## Computed lattice parameter a, band gap and density for a set of crystals of space group P-43m

The table lists the lattice parameter a, band gap and density of 7 crystals of space group P-43m, calculated with mBEEF in VASP. Unlike the other columns, the mean atomic mass is determined by the composition alone and does not come from the calculations.

```
crystal,a (Å),band gap (eV),density (g/cm³),mean atomic mass (u)
GaAl3As4,5.66,1.589,4.115,56.3
Cu3AsS4,5.28,0.000,4.436,49.2
Ga3AlAs4,5.65,1.357,4.941,67.0
Ga4Sb3P,5.95,0.238,5.313,84.4
ScIn3N4,4.98,1.430,5.987,55.7
AlIn3N4,4.84,0.860,6.267,53.4
GaIn3N4,4.87,0.267,6.741,58.8
```

The largest band gap in the table is found for GaAl3As4 (1.589 eV), the smallest for Cu3AsS4 (0.000 eV). From these values, no systematic dependence of the density on the band gap can be identified. The 3 crystals that contain aluminium have a mean band gap of 1.269 eV, the remaining ones a mean of 0.484 eV.